# Calculated volume per atom, minimum optical phonon frequency, shear modulus and bulk modulus for crystals of three elements

Calculated values of volume per atom, minimum optical phonon frequency, shear modulus and bulk modulus for 12 crystals of three elements follow. All runs used MACE-MPA-0 in MACE 0.3.16.

| crystal | volume per atom (Å³) | min. optical phonon at Γ (cm⁻¹) | shear modulus (GPa) | bulk modulus (GPa) |
|---|---|---|---|---|
| Ni3Ag3Sn2 (Amm2) | 16.166 | 44 | 27 | 98.7 |
| TaNbO4 (P-42_1m) | 12.117 | 97 | 74 | 249.4 |
| Mg3CO (Cmme) | 14.016 | -69 | 60 | 77.8 |
| Al4CuIr (I422) | 15.345 | 133 | 56 | 152.5 |
| ThZnIr (P-62m) | 20.497 | 66 | 39 | 118.1 |
| Si2Ge3Sn (Imm2) | 23.845 | 76 | 31 | 64.3 |
| TaNb2C3 (P-3m1) | 11.354 | 100 | 191 | 348.7 |
| Al2CoCu (R3m) | 13.318 | 94 | 46 | 123.8 |
| ZnBeS2 (P3m1) | 17.341 | 117 | 39 | 79.3 |
| BaCd3S4 (Pm-3m) | 24.518 | -73 | 23 | 53.9 |
| MoSi3C4 (Cm) | 11.050 | 108 | 102 | 185.5 |
| V3Zn8Pd (P4/mmm) | 14.301 | 81 | 56 | 122.2 |

The volume per atom ranges from 11.050 Å³ for MoSi3C4 to 24.518 Å³ for BaCd3S4. As a rule, a higher shear modulus goes with a smaller volume per atom in this table. Compare ThZnIr and Ni3Ag3Sn2: the shear modulus is 39 GPa against 27 GPa, the volume per atom 20.497 Å³ against 16.166 Å³, so ThZnIr combines a higher shear modulus with a volume per atom that is larger. Averaged over the 3 crystals that contain carbon, the volume per atom is 12.140 Å³. The remaining crystals average 17.494 Å³.

A negative frequency in the table denotes an imaginary mode, so the structure is not stable in this form.